### Calculated net spin moments per atom for crystals of space group Amm2

None of the numbers in this table were measured. They are the net spin moments per atom of 9 crystals of space group Amm2, computed with PBE in SIESTA 5.4.2. Only the mean atomic mass does not come from the calculations, since it is determined by the formula.

```
crystal       mean atomic mass (u)  net moment per atom (μB)
Al5CoNiPt2Ru                    74                     0.102
VWO5                            45                     0.123
Ba2Sr2RhIrO8                    62                     0.136
Zr2VCoH6                        30                     0.146
Hf2MnAl2Mo                      94                     0.210
FeNiB2                          34                     0.310
Ca2NbFeO6                       32                     0.381
VFeB2                           32                     0.460
MnFeNi5Pt                       75                     1.254
```

Of all the crystals in the table, MnFeNi5Pt has the largest net spin moment per atom, at 1.254 μB, and Al5CoNiPt2Ru has the smallest, at 0.102 μB. Among these crystals, no consistent link between the net spin moment per atom and the mean atomic mass stands out.